## Ionisation energy, minimum direct gap and electron affinity of films with (11-20) faces from calculation

Listed below are 8 films with (11-20) faces, each with its ionisation energy, minimum direct gap and electron affinity as calculated with PBEsol in GPAW.

| crystal | crystal structure | film | ionisation energy (eV) | minimum direct gap (eV) | electron affinity (eV) |
|---|---|---|---|---|---|
| ScBN2(11-20) | P3m1 | 4.6 Å | 3.4 | 1.4 | 1.974 |
| Li2AlCuAs2(11-20) | R3m | 8.3 Å | 3.9 | 0.9 | 3.438 |
| La2SO2(11-20) | P-3m1 | 8.0 Å | 4.2 | 2.7 | 1.728 |
| ZnSiN2(11-20) | R-3m | 7.1 Å | 4.6 | 0.2 | 4.359 |
| VGe2Sb(11-20) | R3m | 3.6 Å | 4.8 | 0.4 | 4.490 |
| Cd2PI(11-20) | P3m1 | 10.9 Å | 5.0 | 1.0 | 4.022 |
| Al2SbAs(11-20) | P3m1 | 6.3 Å | 5.1 | 0.9 | 4.594 |
| AgBiS2(11-20) | R-3m | 6.2 Å | 5.2 | 0.7 | 4.515 |

Of the crystals listed, La2SO2(11-20) has the largest minimum direct gap, 2.7 eV, and ZnSiN2(11-20) the smallest, 0.2 eV. Broadly, the electron affinity and the minimum direct gap move in opposite directions, with some exceptions. For Al2SbAs(11-20), the electron affinity of 4.594 eV exceeds the 4.359 eV of ZnSiN2(11-20), yet its minimum direct gap is larger, 0.9 eV against 0.2 eV, contrary to the trend.